## Values of densities of states near the Fermi level for crystals that contain palladium

This table contains calculated densities of states near the Fermi level for 12 crystals that contain palladium. Method: PBE. Code: SIESTA 5.4.2. The atomic positions and cell shapes come from an earlier relaxation with PBEsol. The column of mean atomic mass is obtained directly from the composition.

```
crystal	mean atomic mass (u)	DOS within 0.2 eV of the Fermi level (states/eV per atom)
Co2Pd (P6_3/mmc)	74.8	1.157
CoPd (P4/mmm)	82.7	1.222
Ag2AuPd2 (Aea2)	125.1	0.423
PdPtSiGe (Pmn2_1)	100.6	0.255
Ag3AuPd3Sb (Pmmm)	120.2	0.346
Ni2Pd3PtSi3 (Amm2)	79.6	0.212
Ta6AuPd (Pm-3)	173.6	1.185
CoPd (WC type)	82.7	0.996
PdIrGe (P6_3/mmc)	123.8	0.540
AuPdSn8 (C222)	125.3	0.373
PdPtSi2 (P2_1/m)	89.4	0.235
Pd2SiGe (P2_1)	78.4	0.297
```

Of the crystals listed, CoPd (P4/mmm) has the highest density of states near the Fermi level (1.222 states/eV per atom) and Ni2Pd3PtSi3 the lowest (0.212 states/eV per atom). Sorting by mean atomic mass does not bring the values of density of states near the Fermi level into any recognizable order. The 3 crystals that contain cobalt have a mean density of states near the Fermi level of 1.125 states/eV per atom, the remaining ones 0.430 states/eV per atom.